Calculated gap between filled and empty levels and maximum shift of a host atom of sulfur vacancies

This table collects our PBE results for the gap between filled and empty levels and maximum shift of a host atom of 11 sulfur vacancies. We run all calculations in VASP 6.6.1.

| crystal | crystal structure | defect | gap between filled and empty levels (eV) | max. shift of a host atom (Å) |
|---|---|---|---|---|
| BaTiS3 | Amm2 | S vacancy (5-fold site), cell of 29 atoms | 0.0 | 0.373 |
| TiPbSO2 | P4mm | S vacancy, cell of 29 atoms | 0.0 | 0.201 |
| Zn3Cd3TeS5 | P3m1 | S vacancy (site 1 of 5), cell of 35 atoms | 0.3 | 0.802 |
| Bi3SbTe3S3 | – | S vacancy (next to 5 Bi and 1 Sb), sheet, cell of 19 atoms | 0.3 | 0.183 |
| Rb2S | antifluorite | S vacancy, cell of 23 atoms | 0.6 | 0.127 |
| Cd4HgS5 | R3m | S vacancy (site 3 of 5), cell of 29 atoms | 0.6 | 1.326 |
| MgCd5Te3S3 | Pm | S vacancy (next to 4 Cd), cell of 23 atoms | 1.0 | 0.758 |
| ZnCdHgS3 | P3m1 | S vacancy (next to 3 Cd and 1 Hg), +2% biaxial strain in the (0001) plane, cell of 23 atoms | 1.1 | 1.530 |
| Zn3Se2S | P3m1 | S vacancy, cell of 23 atoms | 1.1 | 0.711 |
| WSeS | – | S vacancy (site 2 of 3), sheet, cell of 26 atoms | 1.2 | 0.091 |
| Mg2Zn3S5 | R3m | S vacancy (site 1 of 5), cell of 29 atoms | 1.9 | 0.535 |

For the remaining crystals the mean gap between filled and empty levels is 0.5 eV, while for the 4 that contain zinc it is 1.1 eV. In this table, gap between filled and empty levels and maximum shift of a host atom show no clear relation.